Exercise: linear thermal expansion coefficient at 300 K, heat capacity at 300 K, elastic constant C13 and elastic constant C12 for crystals that contain silicon

The table holds calculated linear thermal expansion coefficient at 300 K, heat capacity at 300 K, elastic constant C13 and elastic constant C12 for 9 crystals that contain silicon. The method was PET-OMAD-S, and the program was UPET 0.3.1.

```json
[
  {"crystal": "Si7Sn (R3m)", "linear thermal expansion at 300 K (×10⁻⁶/K)": 1.89, "isobaric heat capacity at 300 K (J/(K·mol of atoms))": 20.8, "C13 (GPa)": 44.0, "C12 (GPa)": 51.27},
  {"crystal": "HfBeSi (P6_3/mmc)", "linear thermal expansion at 300 K (×10⁻⁶/K)": 5.73, "isobaric heat capacity at 300 K (J/(K·mol of atoms))": 19.5, "C13 (GPa)": 75.0, "C12 (GPa)": 60.62},
  {"crystal": "MgSiO3 (R-3)", "linear thermal expansion at 300 K (×10⁻⁶/K)": 6.79, "isobaric heat capacity at 300 K (J/(K·mol of atoms))": 16.2, "C13 (GPa)": 76.8, "C12 (GPa)": 142.07},
  {"crystal": "LuCu2Si2 (I4/mmm)", "linear thermal expansion at 300 K (×10⁻⁶/K)": 9.93, "isobaric heat capacity at 300 K (J/(K·mol of atoms))": 22.8, "C13 (GPa)": 94.7, "C12 (GPa)": 61.09},
  {"crystal": "TaSiGe (P4/nmm)", "linear thermal expansion at 300 K (×10⁻⁶/K)": 8.18, "isobaric heat capacity at 300 K (J/(K·mol of atoms))": 22.8, "C13 (GPa)": 101.9, "C12 (GPa)": 130.88},
  {"crystal": "Ru4Si3Ge (R3)", "linear thermal expansion at 300 K (×10⁻⁶/K)": 5.36, "isobaric heat capacity at 300 K (J/(K·mol of atoms))": 22.3, "C13 (GPa)": 113.9, "C12 (GPa)": 134.39},
  {"crystal": "CrSi2 (P6_422)", "linear thermal expansion at 300 K (×10⁻⁶/K)": 7.84, "isobaric heat capacity at 300 K (J/(K·mol of atoms))": 20.6, "C13 (GPa)": 121.5, "C12 (GPa)": 69.93},
  {"crystal": "ZrFe2Si2 (I4/mmm)", "linear thermal expansion at 300 K (×10⁻⁶/K)": 8.00, "isobaric heat capacity at 300 K (J/(K·mol of atoms))": 21.4, "C13 (GPa)": 146.3, "C12 (GPa)": 116.77},
  {"crystal": "TaSi2C3 (I-4m2)", "linear thermal expansion at 300 K (×10⁻⁶/K)": 1.22, "isobaric heat capacity at 300 K (J/(K·mol of atoms))": 16.1, "C13 (GPa)": 151.1, "C12 (GPa)": 77.82}
]
```

Of all the crystals, LuCu2Si2 has the largest linear thermal expansion coefficient at 300 K. It is 9.93 ×10⁻⁶/K. At the other end stands TaSi2C3, with 1.22 ×10⁻⁶/K. The heat capacity at 300 K and the linear thermal expansion coefficient at 300 K mostly rise together. A crystal with a higher heat capacity at 300 K usually has a larger linear thermal expansion coefficient at 300 K. Not every pair follows the trend. Take Si7Sn and MgSiO3, with a heat capacity at 300 K of 20.8 J/(K·mol of atoms) and 16.2 J/(K·mol of atoms). The linear thermal expansion coefficient at 300 K values are 1.89 ×10⁻⁶/K and 6.79 ×10⁻⁶/K. So the linear thermal expansion coefficient at 300 K of Si7Sn is smaller, against the trend. Another exception is Ru4Si3Ge compared with CrSi2. Its heat capacity at 300 K is higher: 22.3 J/(K·mol of atoms), while CrSi2 has 20.6 J/(K·mol of atoms). Still, its linear thermal expansion coefficient at 300 K of 5.36 ×10⁻⁶/K is smaller than the 7.84 ×10⁻⁶/K of CrSi2. The heat capacity at 300 K of Si7Sn is 20.8 J/(K·mol of atoms), close to the 20.6 J/(K·mol of atoms) of CrSi2. The linear thermal expansion coefficient at 300 K, however, is 1.89 ×10⁻⁶/K for Si7Sn and 7.84 ×10⁻⁶/K for CrSi2.